I calculated the band gaps of 7 crystals that contain silicon with r2SCAN+D3(BJ) in GPAW, and the table below lists the results. The geometries come from an earlier relaxation with LDA. The mean atomic mass is determined by the formula and is not a computed result.

```
crystal          mean atomic mass (u)  band gap (eV)
SiO2 (P3_121)                      20            6.8
SiPbO4 (Pmn2_1)                    50            0.9
SiGePb2O8 (Pm)                     54            0.7
SiGe9 (Cm)                         68            0.6
SiGe18Sn (Cm)                      73            0.3
LaSi6 (Cmcm)                       44            0.0
BaSi6 (Cmcm)                       44            0.0
```

The band gap and the mean atomic mass appear unrelated here.